What follows are calculated band gaps for 10 crystals that contain gallium. I did the calculations in PySCF 2.15.1 at the LDA level. The structures themselves come from an earlier relaxation with r2SCAN. I added the mean atomic mass for comparison, but it comes straight from the formula rather than from the calculations.

```
crystal                band gap (eV)  mean atomic mass (u)
GaN (rock salt)                 0.26                 41.87
GaN (P4_2/mnm)                  1.86                 41.87
GaInS3 (P6_3/mmc)               0.00                 56.14
GaFe2Co (F-43m)                 0.00                 60.09
LiGa2Pd (Pm-3m)                 0.00                 63.20
LiGa2Pd (Heusler)               0.00                 63.20
Ga4As3P (P-43m)                 0.55                 66.83
Ga4BiAs3 (P-43m)                0.00                 89.08
GaTlSe2 (I4/mcm)                0.29                108.01
ZrGaAu (half-Heusler)           0.61                119.31
```

In this table, band gap does not follow mean atomic mass in any consistent direction.